## Formation energy and mean nearest-neighbour distance of crystals that contain tellurium

For 14 crystals that contain tellurium, the formation energy and mean nearest-neighbour distance were calculated with PBEsol in VASP 6.6.1, and the results are collected in the table.

```
crystal       structure  formation energy (eV/atom)  mean nearest-neighbour distance (Å)
Sn4TeSeS2          P2/m                      -0.396                                2.911
HgSnPb2Te3Se         Pm                      -0.283                                2.882
MnHgTe2           P-3m1                      -0.098                                2.866
Zn2Sn2TeSe3      P4/mmm                      -0.304                                2.842
HgCdTe2          P6_3mc                      -0.255                                2.815
Ga2Tl2Te3Se        Pma2                      -0.371                                2.772
In3CuSb2Te2       P-4m2                      -0.137                                2.721
MgZnCd2Te4       P222_1                      -0.487                                2.718
Be2Cd3Te5           R3m                      -0.281                                2.605
CuRh2Te4         spinel                      -0.338                                2.573
Zn3Cd3Te4SeS         Pm                      -0.433                                2.562
IrTeO              P3m1                      -0.016                                2.340
Ba2TeSeO6            Pm                      -2.014                                1.987
Zn3TeN4          Pmn2_1                       0.144                                1.982
```

In this table, the mean nearest-neighbour distance and the formation energy show no clear relation to each other. With 1.987 Å and 1.982 Å, Ba2TeSeO6 and Zn3TeN4 are nearly matched in mean nearest-neighbour distance. In formation energy, however, they differ clearly: -2.014 eV/atom for Ba2TeSeO6 and 0.144 eV/atom for Zn3TeN4. Some of the crystals considered here exist only on paper, and calculations like these do not show whether all of them can be made.